## Crystals of space group I4/mmm that contain tungsten: elastic constant C13 and minimum optical phonon frequency

Elastic constant C13 and minimum optical phonon frequency were calculated for 10 crystals of space group I4/mmm that contain tungsten with PET-OMat-S in UPET and are collected below. The mean atomic mass column comes from the formula, not from the calculations.

| crystal | C13 (GPa) | mean atomic mass (u) | min. optical phonon at Γ (cm⁻¹) |
|---|---|---|---|
| NbW8 | 183 | 174 | 119.7 |
| TaW5Mo2 | 176 | 162 | 111.7 |
| NiW2 | 203 | 142 | 120.4 |
| Ta2WC3 | 156 | 97 | 88.8 |
| Hf2WC3 | 103 | 96 | 104.2 |
| V2W | 160 | 95 | 193.6 |
| Al3W2 | 122 | 90 | 99.9 |
| Nb2W2C3 | 128 | 84 | 101.6 |
| Ag4WO4 | 69 | 75 | 31.1 |
| W2MoSi6 | 101 | 70 | 109.2 |

In most rows a higher mean atomic mass goes with a higher elastic constant C13. Counterexample: mean atomic mass of Hf2WC3 is higher than that of Nb2W2C3 (96 u, 84 u), yet the elastic constant C13 of Hf2WC3 is lower (103 GPa, 128 GPa). NiW2 has the highest elastic constant C13 in the table, 203 GPa. Ag4WO4 has the lowest, 69 GPa. Hf2WC3 and V2W match closely in mean atomic mass (96 u vs 95 u) while differing in elastic constant C13 (103 GPa vs 160 GPa).